For 11 crystals that contain gallium I have computed the volume per atom and width of the top valence band with PBE, using the unnamed code. The results are collected in the table below.

| crystal | volume per atom (Å³) | top valence band width (eV) |
|---|---|---|
| GaN (Pm-3n) | 14.41 | 1.49 |
| GaAs (zinc blende) | 23.71 | 3.12 |
| GaN (P4_2/mnm) | 12.31 | 1.85 |
| Ga2O3 (corundum) | 10.06 | 0.43 |
| CdGa2Se4 (I-4) | 27.00 | 0.69 |
| GaP (zinc blende) | 20.87 | 3.28 |
| InGaZnO4 (R3m) | 12.13 | 0.45 |
| GaN (wurtzite) | 11.76 | 2.67 |
| Ga2O3 (C2/m) | 10.97 | 0.63 |
| GaN (zinc blende) | 11.76 | 3.50 |
| Ga2O3 (Cc) | 14.56 | 0.33 |

The width of the top valence band gives little indication of the volume per atom here. The two do not appear to be related in any clear way. Among the crystals that contain oxygen, of which there are 4, the width of the top valence band averages 0.46 eV, while among the rest it averages 2.37 eV. Of the crystals in the table, GaN (zinc blende) has the largest width of the top valence band, 3.50 eV, and Ga2O3 (Cc) the smallest, 0.33 eV.

The volumes here come from PBE, which usually overestimates them slightly. The densities are therefore slightly underestimated.